Fermi velocity, net spin moment per atom, density of states near the Fermi level and degree of spin polarisation near the Fermi level of crystals that contain cobalt

For 10 crystals that contain cobalt, the Fermi velocity, net spin moment per atom, density of states near the Fermi level and degree of spin polarisation near the Fermi level were calculated with MS2. The program used was GPAW. The table below shows the results. All structures had first been relaxed with PBEsol. The properties were then calculated with another method.

```
crystal	mean Fermi velocity (×10⁵ m/s)	net moment per atom (μB)	DOS within 0.2 eV of the Fermi level (states/eV per atom)	degree of spin polarisation (%)
CoNi3 (Cmmm)	5.68	0.95	0.3	9.8
Co2W (P-3m1)	4.59	1.01	0.7	18.2
CoGe (CsCl type)	8.06	0.45	0.2	24.3
CoNiCu2 (P4mm)	4.13	0.55	0.6	45.3
Co3Pd (P-6m2)	4.42	1.38	0.6	45.7
CoNi3 (Cu3Au type)	4.28	1.00	0.6	50.8
CoNiCu2 (Pmmm)	3.82	0.62	0.6	51.7
FeCo2Pd (P4/mmm)	4.63	1.65	0.6	53.0
FeCo2 (P-3m1)	3.90	1.99	0.7	53.2
CoMoSi (half-Heusler)	2.09	0.25	1.1	64.2
```

Of all crystals in the table, CoMoSi has the highest degree of spin polarisation near the Fermi level and CoNi3 (Cmmm) the lowest. The Fermi velocity and the degree of spin polarisation near the Fermi level tend to move in opposite directions: a higher Fermi velocity usually goes with a lower degree of spin polarisation near the Fermi level. The tendency does not hold for FeCo2Pd and CoNiCu2 (P4mm). For FeCo2Pd, the Fermi velocity is 4.63 ×10⁵ m/s and the degree of spin polarisation near the Fermi level is 53.0 %. For CoNiCu2 (P4mm), they are 4.13 ×10⁵ m/s and 45.3 %. So FeCo2Pd has the higher Fermi velocity but the higher degree of spin polarisation near the Fermi level. Co2W and FeCo2Pd have nearly the same Fermi velocity (4.59 ×10⁵ m/s and 4.63 ×10⁵ m/s), but clearly different degrees of spin polarisation near the Fermi level (18.2 % and 53.0 %).